Using SIESTA with PBEsol, the mean nearest-neighbour distance and density were computed for 11 crystals of space group P4/mmm. The table below summarises the results. Unlike the other columns, the mean atomic mass was taken from the formula rather than calculated.

```
crystal	mean nearest-neighbour distance (Å)	density (g/cm³)	mean atomic mass (u)
NiRu	2.563	11.12	79.88
CdPbSeS	2.884	7.34	107.66
Ba2TiPbO6	2.183	7.25	62.57
SnPb3S4	2.929	7.03	108.57
Sc2GaInN4	2.155	6.04	41.31
GaAlN2	2.080	5.75	31.18
Ba2ZnCuO4	2.062	5.65	58.45
Ca2TiPbO6	2.116	5.41	43.12
Ba2TeSe	3.384	5.15	120.31
NaInO	2.287	5.07	51.27
SrLa	3.747	4.55	113.27
```

On the whole, where the mean atomic mass was higher, the mean nearest-neighbour distance was larger too. One exception was Ba2ZnCuO4, whose mean atomic mass of 58.45 u was higher than the 41.31 u of Sc2GaInN4, while its mean nearest-neighbour distance, 2.062 Å, was smaller than that of Sc2GaInN4, 2.155 Å. The mean nearest-neighbour distance ranged from 2.062 Å for Ba2ZnCuO4 to 3.747 Å for SrLa.